## Table of effective hole mass, minimum direct gap and effective electron mass for crystals of three elements

Below you will find 15 crystals of three elements, each with its effective hole mass, minimum direct gap and effective electron mass as calculated in VASP 6.6.1 with PBE+rVV10L. The crystal structures themselves had been relaxed beforehand with a different method, PBEsol.

| crystal | hole mass (mₑ) | minimum direct gap (eV) | electron mass (mₑ) |
|---|---|---|---|
| Ge2CO6 (C2) | 3.6 | 3.8 | 0.5 |
| Li3PO4 (I4/mmm) | 1.4 | 3.4 | 1.1 |
| Si3Ge3N8 (Pm) | 1.3 | 3.3 | 0.4 |
| PbSe2O5 (P2_1/c) | 1.5 | 3.1 | 1.8 |
| ZrGeO4 (Pmma) | 2.2 | 2.6 | 0.4 |
| NbAlO4 (Pmn2_1) | 1.0 | 2.5 | 1.3 |
| Li3SbO4 (I4/mmm) | 1.2 | 2.3 | 0.6 |
| Si5SnC6 (P3m1) | 0.6 | 2.3 | 0.4 |
| Li3AsO4 (I4/mmm) | 1.3 | 2.1 | 1.0 |
| Sc4GaN5 (R-3m) | 0.6 | 1.3 | 0.3 |
| NbBiO4 (Cmmm) | 0.3 | 1.3 | 0.5 |
| HfSi5C6 (P3m1) | 0.8 | 1.2 | 0.9 |
| Pb2SeS (P3m1) | 0.2 | 1.1 | 0.3 |
| ZrSiC2 (R3m) | 0.8 | 1.0 | 0.5 |
| Zr3HfS8 (C2/c) | 0.3 | 0.9 | 0.7 |

The effective hole mass and the minimum direct gap mostly move together in this table, with a larger effective hole mass usually meaning a larger minimum direct gap. An example that does not fit is ZrSiC2, whose effective hole mass of 0.8 mₑ is larger than the 0.3 mₑ of NbBiO4, while its minimum direct gap, at 1.0 eV, is smaller than the 1.3 eV of NbBiO4. Ge2CO6 has the largest effective hole mass in the table, at 3.6 mₑ. The smallest effective hole mass belongs to Pb2SeS, at 0.2 mₑ.